## Films with (010) faces: mean nearest-neighbour distance and electron affinity

The table lists the mean nearest-neighbour distance and electron affinity of 14 films with (010) faces, which we calculate with PBEsol in VASP.

```
crystal,crystal structure,film,mean nearest-neighbour distance (Å),electron affinity (eV)
TaVO5(010),P2_1/m,9.3 Å,1.7923,5.287
NaLiSb2Se4(010),Cm,5.7 Å,2.6025,4.375
GaIn2Sb3(010),Imm2,20.3 Å,2.7131,4.257
Al2GaInS6(010),Cm,3.7 Å,2.2266,4.184
Ga5SbAs2P2(010),Cm,8.0 Å,2.3869,4.098
Al2AsP(010),Pmc2_1,20.4 Å,2.3859,4.071
MgCdSe2(010),Pmn2_1,8.5 Å,2.5636,4.052
Ga5SbAs4(010),Cm,8.2 Å,2.4575,4.037
Ga5Sb4As(010),Cm,4.3 Å,2.5315,3.903
Ga3AlN4(010),Cm,6.3 Å,1.8567,3.888
YNbO4(010),C2/c,16.4 Å,1.9350,3.853
Al2GaN3(010),Imm2,9.4 Å,1.8579,3.470
PbCO3(010),–,"8 Å, O at the surface",1.5201,3.308
Cs2Te(010),Pnma,8.6 Å,3.6061,1.696
```

We find no clear link between the electron affinity and the mean nearest-neighbour distance in this set. The mean nearest-neighbour distance ranges from 1.5201 Å for PbCO3(010) to 3.6061 Å for Cs2Te(010).